Crystals with the rock-salt structure: lattice parameter a and bulk modulus

The table below lists the lattice parameter a and bulk modulus of 16 crystals with the rock-salt structure, as calculated with SevenNet-0 in SevenNet.

| crystal | a (Å) | bulk modulus (GPa) |
|---|---|---|
| CdO | 4.784 | 133 |
| MoC | 4.379 | 356 |
| SnTe | 6.409 | 46 |
| HfC | 4.650 | 257 |
| YP | 5.679 | 88 |
| BaSe | 6.654 | 40 |
| GeTe | 6.008 | 59 |
| ZrN | 4.616 | 263 |
| NaCl | 5.688 | 26 |
| BaS | 6.462 | 37 |
| SmS | 5.669 | 82 |
| ZrP | 5.302 | 144 |
| GeSe | 5.701 | 63 |
| ScAs | 5.494 | 80 |
| MgSe | 5.513 | 68 |
| TiC | 4.335 | 272 |

Of all the entries, MoC shows the highest bulk modulus (356 GPa) and NaCl the lowest (26 GPa). As a rule, those crystals whose bulk modulus is higher have a lattice parameter a that is smaller. Not every pair follows the trend. SnTe, whose bulk modulus is higher than that of NaCl (46 GPa versus 26 GPa), has a lattice parameter a of 6.409 Å, which is larger than the 5.688 Å found for NaCl. A further counterexample is provided by YP and ScAs. Although the bulk modulus of YP is higher (88 GPa against 80 GPa), its lattice parameter a is larger, at 5.679 Å as opposed to 5.494 Å for ScAs. Averaged over the 3 crystals that contain carbon, the bulk modulus is 295 GPa. For the remaining crystals the average is 87 GPa.